The following values of density of states near the Fermi level and mean nearest-neighbour distance were calculated for 17 crystals that contain oxygen with MS2, using VASP 6.6.1. No calculation is involved in the mean atomic mass, which is determined by the formula.

<table>
<tr><th>crystal</th><th>structure</th><th>mean atomic mass (u)</th><th>DOS within 0.2 eV of the Fermi level (states/eV per atom)</th><th>mean nearest-neighbour distance (Å)</th></tr>
<tr><td>AlGaO3</td><td>cubic perovskite</td><td>28.9</td><td>0.40</td><td>1.96</td></tr>
<tr><td>TiO</td><td>P-62m</td><td>31.9</td><td>0.11</td><td>2.01</td></tr>
<tr><td>VO</td><td>P-62m</td><td>33.5</td><td>0.64</td><td>1.97</td></tr>
<tr><td>AlInO3</td><td>cubic perovskite</td><td>38.0</td><td>0.20</td><td>1.98</td></tr>
<tr><td>As2SeO2</td><td>I4/mmm</td><td>52.2</td><td>0.05</td><td>2.28</td></tr>
<tr><td>Sr2HfRuO6</td><td>P4/mmm</td><td>55.1</td><td>0.46</td><td>2.16</td></tr>
<tr><td>BaMoO3</td><td>cubic perovskite</td><td>56.3</td><td>0.38</td><td>2.18</td></tr>
<tr><td>Nb4N2O</td><td>P-6m2</td><td>59.4</td><td>0.45</td><td>2.15</td></tr>
<tr><td>CdO</td><td>rock salt</td><td>64.2</td><td>0.23</td><td>2.36</td></tr>
<tr><td>TiNbPb2O6</td><td>Pmm2</td><td>65.1</td><td>0.27</td><td>2.08</td></tr>
<tr><td>Y4BiAsO4</td><td>C2/m</td><td>70.4</td><td>0.13</td><td>2.44</td></tr>
<tr><td>Y3GaO</td><td>Pm-3m</td><td>70.5</td><td>0.55</td><td>2.53</td></tr>
<tr><td>BaWO3</td><td>cubic perovskite</td><td>73.8</td><td>0.34</td><td>2.18</td></tr>
<tr><td>Nb4As2O</td><td>P-6m2</td><td>76.8</td><td>0.32</td><td>2.31</td></tr>
<tr><td>BaPbO3</td><td>cubic perovskite</td><td>78.5</td><td>0.16</td><td>2.33</td></tr>
<tr><td>In2O</td><td>Pn-3m</td><td>81.9</td><td>0.45</td><td>2.17</td></tr>
<tr><td>TaO</td><td>rock salt</td><td>98.5</td><td>0.63</td><td>2.23</td></tr>
</table>

The mean nearest-neighbour distance and the density of states near the Fermi level show no clear relation in this table.

These calculations do not establish whether all of the crystals can be made. Some of them exist only on paper.